**Results for crystals that contain sulfur: volume per atom and density**

Below you find the volume per atom and density for 17 crystals that contain sulfur. The numbers are calculated values. We used SevenNet-l3i5+D3(BJ) in SevenNet 0.13.0. The column for mean atomic mass needs no calculation. The formula gives it directly.

```
crystal,volume per atom (Å³),density (g/cm³),mean atomic mass (u)
Sb4Te4SeS (Pm),29.603,6.218,110.85
BiSb2AsTe4S2 (Cm),29.007,6.308,110.19
In4Se3S (P3m1),28.979,5.216,91.03
MgZn2Hg2Te3S2 (Pm),27.921,5.966,100.32
Zn3Hg2Te3S2 (Cm),27.300,6.352,104.42
HfSn2Se5S (Cm),25.004,6.219,93.65
GaInS2 (R3m),24.001,4.301,62.17
Ga4Se3S (P3m1),23.856,4.767,68.48
Hf2Sn2Se3S5 (Cm),23.395,5.865,82.63
Ga2SeS (C2/m),23.094,4.503,62.62
HfSeS (P3m1),23.010,6.965,96.51
ZnHgS2 (P3m1),22.607,6.061,82.52
SnS2 (CdI2 type),22.561,4.486,60.94
CdZnS2 (P3m1),22.264,4.511,60.48
AlGaAg2S4 (Ama2),21.313,4.292,55.09
LiGaSeS (I2_12_12_1),20.955,3.718,46.92
PtSnSe2S2 (P3m1),20.898,7.096,89.31
```

In most cases a higher mean atomic mass goes with a higher density. Take Sb4Te4SeS and PtSnSe2S2. The mean atomic mass of Sb4Te4SeS is higher, 110.85 u against 89.31 u. But its density is lower, 6.218 g/cm³ against 7.096 g/cm³. The less dense crystal here is Sb4Te4SeS, even though its atoms weigh more. They simply take up more room, with 29.603 Å³ per atom instead of the 20.898 Å³ found in PtSnSe2S2. Density is mass over volume, and the volume wins in this case. Among the crystals that contain gallium, 5 in all, the mean density is 4.316 g/cm³. Among the others it is 5.939 g/cm³. In4Se3S (91.03 u) and PtSnSe2S2 (89.31 u) are nearly level in the mean atomic mass. In the density they are clearly apart, at 5.216 g/cm³ and 7.096 g/cm³. Keep in mind that these calculations do not show whether every crystal here can be made. Some of them exist only on paper.